The density of states near the Fermi level, Fermi velocity and mean nearest-neighbour distance shown here were obtained from SCAN calculations in GPAW for 8 elemental crystals.

| crystal | structure | DOS within 0.2 eV of the Fermi level (states/eV per atom) | mean Fermi velocity (×10⁵ m/s) | mean nearest-neighbour distance (Å) |
|---|---|---|---|---|
| Ga | I4/mmm | 0.35 | 17.35 | 2.8941 |
| Sn | I4/mmm | 0.51 | 15.75 | 3.2950 |
| Sn | Pm-3m | 0.55 | 13.69 | 3.0499 |
| Al | P6_3/mmc | 0.39 | 13.20 | 2.8163 |
| Si | I4_1/amd | 0.33 | 12.98 | 2.4616 |
| Hf | fcc | 1.38 | 4.82 | 3.1321 |
| Y | R-3m | 1.70 | 2.50 | 3.5481 |
| Pd | P6_3/mmc | 2.05 | 2.44 | 2.7512 |

I found that a higher Fermi velocity usually went together with a lower density of states near the Fermi level. The trend was broken by Sn (I4/mmm) and Si: although the Fermi velocity of Sn (I4/mmm) (15.75 ×10⁵ m/s) was higher than that of Si (12.98 ×10⁵ m/s), its density of states near the Fermi level (0.51 states/eV per atom) was higher than that of Si (0.33 states/eV per atom). At the top end, the Fermi velocity of Ga was 17.35 ×10⁵ m/s. At the bottom end was Pd, with a Fermi velocity of 2.44 ×10⁵ m/s.